# Results table: linear thermal expansion coefficient at 300 K and transverse speed of sound of crystals that contain iron

Calculated with PET-OMAD-S in UPET 0.3.1, the linear thermal expansion coefficient at 300 K and transverse speed of sound of 19 crystals that contain iron are collected in the table below.

```
crystal        structure  linear thermal expansion at 300 K (×10⁻⁶/K)  transverse speed of sound (km/s)
FeAs2               Pnnm                                         7.45                              3.47
MnFe              P4/mmm                                         9.98                              4.12
TiFe           CsCl type                                         9.14                              3.58
FeSeS             Pmn2_1                                         8.55                              4.17
Mn3Fe         Cu3Au type                                        10.01                              3.72
VInFe2           Heusler                                         9.82                              2.95
Nb2Fe2SbAs         P-4m2                                         7.31                              3.05
NaFeAs            P4/nmm                                        16.18                              2.50
Ti4FeRe3           Im-3m                                         6.96                              2.53
FeAsS             P2_1/c                                         7.43                              4.14
FeSe2               Pa-3                                        10.61                              3.74
FeTe2               Pa-3                                         7.99                              3.00
FeSi               P2_13                                         7.88                              4.43
NbV3Fe4Sb4         P-43m                                         7.40                              2.30
FeS2                Pnnm                                         7.51                              4.98
Ti4Fe3Re           Im-3m                                         8.26                              3.15
FeTe2               Pnnm                                         9.58                              2.82
NbVFe2Sb2          P-4m2                                         7.16                              2.52
NbFeBi      half-Heusler                                         8.85                              2.31
```

In this set, knowing the linear thermal expansion coefficient at 300 K of a crystal says little about its transverse speed of sound. Close in linear thermal expansion coefficient at 300 K (7.43 ×10⁻⁶/K vs. 7.40 ×10⁻⁶/K), FeAsS and NbV3Fe4Sb4 still differ clearly in transverse speed of sound: 4.14 km/s against 2.30 km/s.